**Substitution energy and distance to the site's neighbours for a set of chlorine-doped crystals**

Listed here are 12 chlorine-doped crystals together with their substitution energy and distance to the site's neighbours, each calculated with MACE-MPA-0+D3(BJ) in MACE.

| crystal | crystal structure | defect | substitution energy (eV) | mean distance to neighbours (Å) |
|---|---|---|---|---|
| ZrO2 | P2_1/c | Cl-doped, cell of 24 atoms | 3.4 | 2.58 |
| MgZnCdO3 | Cm | Cl-doped, cell of 24 atoms | 1.9 | 2.47 |
| Zn3Cd2O5 | Cm | Cl-doped, cell of 30 atoms | 1.0 | 2.53 |
| ZnS | R3m | Cl-doped, cell of 24 atoms | 0.2 | 2.54 |
| Ga2SeS | R3m | Cl-doped, cell of 32 atoms | 0.2 | 2.49 |
| WSeS | P3m1 | Cl-doped, cell of 36 atoms | 0.1 | 2.50 |
| Al2TeSe | – | Cl-doped, sheet, cell of 36 atoms | −0.1 | 2.52 |
| SbSBr | Pnma | Cl-doped, cell of 24 atoms | −0.2 | 2.79 |
| Sb2S3 | R-3m | Cl-doped, −0.5% biaxial strain in the (0001) plane, cell of 35 atoms | −0.3 | 3.00 |
| BiSbTe2Se | R3m | Cl-doped, cell of 30 atoms | −0.7 | 2.97 |
| BiSb2Te3 | P3m1 | Cl-doped, cell of 36 atoms | −0.7 | 2.99 |
| HfSe2 | CdI2 type | Cl-doped, cell of 27 atoms | −1.0 | 2.68 |

The substitution energy ranges from −1.0 eV for Cl-doped HfSe2 to 3.4 eV for Cl-doped ZrO2. In most cases, a crystal with a larger distance to the site's neighbours has a lower substitution energy.

Cl-doped ZrO2 and Cl-doped WSeS run against this tendency. Cl-doped ZrO2 has the larger distance to the site's neighbours of the two (2.58 Å against 2.50 Å), yet its substitution energy is higher (3.4 eV against 0.1 eV). Taking the 3 crystals that contain oxygen as a group gives a mean substitution energy of 2.1 eV, compared with −0.3 eV for the rest of the table. All defects are taken as neutral. Their energies are given for exchange of atoms with the pure elements.